### Calculated values of volume per atom, lattice parameter c and density, crystals of space group P2/m

The following 6 crystals of space group P2/m were calculated with BLYP in SIESTA. The table gives their volume per atom, lattice parameter c and density.

\begin{tabular}{lrrr}
\hline
crystal & volume per atom (Å³) & c (Å) & density (g/cm³) \\
\hline
Ti3Nb2Ru5 & 15.82 & 7.18 & 8.8 \\
Ti3Ta2Ru5 & 15.80 & 7.06 & 10.6 \\
SrNb2C2 & 18.47 & 5.90 & 5.3 \\
ZrMo3N4 & 11.12 & 5.82 & 8.1 \\
HfMo3N4 & 11.03 & 5.80 & 9.8 \\
TiMo3N4 & 10.45 & 5.69 & 7.8 \\
\hline
\end{tabular}

Of the crystals in the table, Ti3Nb2Ru5 has the largest lattice parameter c, at 7.18 Å, and TiMo3N4 has the smallest lattice parameter c, at 5.69 Å. As a rule, the volume per atom rises as the lattice parameter c rises, although individual crystals deviate. The tendency does not hold for Ti3Nb2Ru5 and SrNb2C2. Although Ti3Nb2Ru5 has a larger lattice parameter c (7.18 Å against 5.90 Å), its volume per atom is smaller (15.82 Å³ against 18.47 Å³). Splitting the table, the 3 crystals that contain molybdenum give a mean lattice parameter c of 5.77 Å and the others a mean of 6.71 Å. Moving down the group in TiMo3N4 5.69 Å, ZrMo3N4 5.82 Å, HfMo3N4 5.80 Å, the lattice parameter c does not follow a monotonic course.